Computed minimum direct gap and volume per atom across crystals that contain lead

Here are minimum direct gap and volume per atom for 7 crystals that contain lead. Every value was calculated with PBEsol, using SIESTA 5.4.2.

```
crystal	structure	minimum direct gap (eV)	volume per atom (Å³)
Ta2PbO6	P-31m	3.075	14.4
PbBrF	P4/nmm	2.481	21.4
PbF3	Fm-3m	2.122	23.1
GePbO2	Cmc2_1	1.432	15.9
Pb4TeSe3	Imm2	0.949	36.6
CdPb4Se5	I-4m2	0.740	37.2
Pb2SeS	P4/mmm	0.178	27.6
```

By and large, the volume per atom is smaller for crystals whose minimum direct gap is larger. An exception shows up with PbBrF, whose minimum direct gap of 2.481 eV is larger than that of GePbO2 (1.432 eV). Its volume per atom, 21.4 Å³, is nonetheless larger than the 15.9 Å³ of GePbO2.